The table below lists the distance to the site's neighbours, substitution energy and change in volume per atom of 15 point defects in crystals that contain bismuth, all calculated with MACE-MPA-0+D3(BJ) in MACE 0.3.16.

```
crystal     crystal structure                      defect  mean distance to neighbours (Å)  substitution energy (eV)  change in volume (%)
Bi2Te2S                  R-3m  Br-doped, cell of 35 atoms                           3.1029                    -0.809                   0.2
BiSb5Te6                 P3m1   I-doped, cell of 36 atoms                           3.2014                    -0.455                   0.8
BiSI                     Pnma  Cl-doped, cell of 24 atoms                           2.8992                    -0.377                  -1.1
Bi2Sb4Te9                 P-1  Se-doped, cell of 30 atoms                           2.8792                    -0.227                  -0.8
Bi3SbTe5Se                R3m   I-doped, cell of 40 atoms                           3.1962                    -0.180                   1.7
Bi5SbSe6                 P3m1  Sn-doped, cell of 36 atoms                           2.9985                    -0.059                  -0.4
BiSbTe3                   R3m  Ge-doped, cell of 35 atoms                           3.0753                     0.077                  -0.6
BiSbTe2                  P3m1  In-doped, cell of 36 atoms                           2.9322                     0.198                  -0.2
CuBiSCl2                 Cmcm  Se-doped, cell of 30 atoms                           2.4140                     0.300                   1.0
BiSb3Te5S                 R3m  As-doped, cell of 40 atoms                           2.7699                     0.525                  -0.9
AlGaBiSb                  R3m  Si-doped, cell of 28 atoms                           2.4222                     0.701                  -2.1
BiI                      C2/m  Te-doped, cell of 24 atoms                           2.9482                     0.810                  -0.4
ScGaBi2O6                  R3  Cd-doped, cell of 40 atoms                           2.4167                     0.968                  -1.2
BiPO5                      Cc  Ge-doped, cell of 42 atoms                           2.3518                     1.023                  -0.6
BiSbTe2S                  R3m   P-doped, cell of 35 atoms                           2.8954                     1.341                  -0.7
```

- Next, compare substitution energy and distance to the site's neighbours. In this table, a higher substitution energy usually goes along with a smaller distance to the site's neighbours.
- Not every pair follows it. Compare P-doped BiSbTe2S and Se-doped CuBiSCl2: the substitution energy of P-doped BiSbTe2S is 1.341 eV, that of Se-doped CuBiSCl2 is 0.300 eV, but for the distance to the site's neighbours we find 2.8954 Å for P-doped BiSbTe2S and 2.4140 Å for Se-doped CuBiSCl2, so the distance to the site's neighbours of P-doped BiSbTe2S is larger.
- Among these crystals, P-doped BiSbTe2S has the highest substitution energy (1.341 eV). The lowest value, -0.809 eV, is found for Br-doped Bi2Te2S.